# Band gaps of crystals with the cubic perovskite structure: calculated values

This table contains 14 crystals with the cubic perovskite structure. Their band gaps were computed in VASP with HSE06. Before the values were calculated, the structures were relaxed with PBEsol. It should be kept in mind that the mean atomic mass is given by the formula alone.

```
crystal  band gap (eV)  mean atomic mass (u)
LaGaO3           4.767                    51
MgTiO3           3.115                    24
SrHfO3           5.306                    63
BaZrO3           4.730                    55
BaHfS3           1.369                    82
SrTiO3           3.319                    37
SrZrO3           4.908                    45
PbZrO3           3.486                    69
BaMoO3           0.000                    56
SrRuO3           0.000                    47
CsCdBr3          1.963                    97
SrVO3            0.000                    37
BaPbO3           0.000                    79
BaFeO3           0.000                    48
```

In this set, the band gap and the mean atomic mass appear to be unrelated. The 3 crystals that contain zirconium have a mean band gap of 4.375 eV. For the others, the mean is 1.804 eV.